# Calculated density, lattice parameter c and volume per atom for crystals with the hcp structure

The table gives calculated values of the density, lattice parameter c and volume per atom for 11 crystals with the hcp structure. The calculations were done in SevenNet with SevenNet-l3i5.

| crystal | density (g/cm³) | c (Å) | volume per atom (Å³) |
|---|---|---|---|
| Rb | 1.6 | 8.227 | 91.4 |
| Y | 4.5 | 5.712 | 32.9 |
| V | 6.1 | 4.723 | 13.9 |
| Sn | 7.1 | 5.716 | 27.9 |
| Cd | 8.1 | 5.766 | 23.0 |
| Cu | 9.0 | 4.176 | 11.8 |
| Fe | 9.0 | 3.905 | 10.3 |
| Pb | 10.7 | 5.880 | 32.0 |
| Tl | 10.9 | 5.754 | 31.2 |
| Hf | 13.2 | 5.067 | 22.5 |
| Re | 20.5 | 4.496 | 15.1 |

Of the crystals in the table, Rb has the largest volume per atom, at 91.4 Å³, and Fe has the smallest volume per atom, at 10.3 Å³. Crystals with a larger volume per atom mostly have a larger lattice parameter c as well, although this is a tendency and not a strict rule. Y departs from this tendency: its volume per atom is larger than that of Cd (32.9 Å³ against 23.0 Å³), yet its lattice parameter c is smaller (5.712 Å against 5.766 Å).